Computed values for crystals of space group R3m: effective hole mass and band gap

The table below gives the effective hole mass and band gap of 7 crystals of space group R3m, calculated with MS2 in GPAW. All crystal structures were relaxed beforehand with r2SCAN. Unlike the other values, the mean atomic mass is fixed by the formula and was not calculated.

```json
[
  {"crystal": "CsClO3", "mean atomic mass (u)": 43.27, "hole mass (mₑ)": 3.417, "band gap (eV)": 5.9},
  {"crystal": "RbClO3", "mean atomic mass (u)": 33.78, "hole mass (mₑ)": 3.685, "band gap (eV)": 5.8},
  {"crystal": "KClO3", "mean atomic mass (u)": 24.51, "hole mass (mₑ)": 2.842, "band gap (eV)": 5.6},
  {"crystal": "HfTiPb2O6", "mean atomic mass (u)": 73.68, "hole mass (mₑ)": 0.590, "band gap (eV)": 2.8},
  {"crystal": "CdPbTe2", "mean atomic mass (u)": 143.70, "hole mass (mₑ)": 0.477, "band gap (eV)": 1.0},
  {"crystal": "NaGeNO", "mean atomic mass (u)": 31.41, "hole mass (mₑ)": 1.378, "band gap (eV)": 0.7},
  {"crystal": "AlTlAsP", "mean atomic mass (u)": 84.31, "hole mass (mₑ)": 0.112, "band gap (eV)": 0.5}
]
```

There is a general tendency for a larger effective hole mass to be accompanied by a larger band gap. One departure from the tendency involves RbClO3 and CsClO3. Although RbClO3 has the larger effective hole mass of the two, at 3.685 mₑ against 3.417 mₑ, its band gap of 5.8 eV is smaller than the 5.9 eV of CsClO3. At 5.9 eV, the band gap of CsClO3 is the largest in the table. The band gap of AlTlAsP, at 0.5 eV, is the smallest.